## Defect formation energy, maximum shift of a host atom and gap between filled and empty levels across oxygen interstitials

This table covers 13 oxygen interstitials. It shows defect formation energy, maximum shift of a host atom and gap between filled and empty levels. These were computed with PBEsol, using VASP 6.6.1.

| crystal | crystal structure | defect | defect formation energy (eV) | max. shift of a host atom (Å) | gap between filled and empty levels (eV) |
|---|---|---|---|---|---|
| ZrO2 | P4_2/nmc | O interstitial, cell of 25 atoms | 1.54 | 1.18 | 3.3 |
| NbCoSn | I-4m2 | O interstitial, −1.5% biaxial strain in the (001) plane, cell of 25 atoms | −0.49 | 0.18 | 0.2 |
| CsBr | rock salt | O interstitial, cell of 33 atoms | 0.94 | 0.45 | 2.7 |
| BaB6 | R-3m | O interstitial, +3% biaxial strain in the (111) plane, cell of 29 atoms | −2.07 | 0.38 | 0.0 |
| GaIn2As2P | P-4m2 | O interstitial, cell of 25 atoms | −1.83 | 0.45 | 0.2 |
| Y3InN4 | Cmmm | O interstitial, cell of 33 atoms | −0.38 | 0.40 | 0.8 |
| Li2IrReO6 | R3 | O interstitial, cell of 41 atoms | 1.61 | 0.68 | 0.1 |
| Al2GaAsP2 | Imm2 | O interstitial, cell of 31 atoms | −2.08 | 0.45 | 1.4 |
| NiF2 | rutile | O interstitial, cell of 25 atoms | 2.64 | 1.50 | 1.0 |
| InN | wurtzite | O interstitial, cell of 37 atoms | 0.80 | 0.54 | 0.0 |
| ZnSiN2 | R3m | O interstitial, cell of 29 atoms | −0.06 | 0.38 | 0.0 |
| Zr2HfTiO8 | I-42m | O interstitial, cell of 25 atoms | 1.66 | 0.79 | 3.1 |
| SiO2 | rutile | O interstitial, cell of 25 atoms | 5.29 | 0.58 | 5.2 |

The O interstitial in SiO2 has the highest defect formation energy, at 5.29 eV. The O interstitial in Al2GaAsP2 has the lowest, at −2.08 eV. There is a tendency here. A larger maximum shift of a host atom mostly means a higher defect formation energy. Compare the O interstitial in Al2GaAsP2 with the O interstitial in ZnSiN2. The O interstitial in Al2GaAsP2 has the larger maximum shift of a host atom: 0.45 Å against 0.38 Å. Its defect formation energy is lower, though: −2.08 eV against −0.06 eV. The mean defect formation energy is 2.52 eV for the 4 crystals that contain oxygen, and −0.28 eV for the others.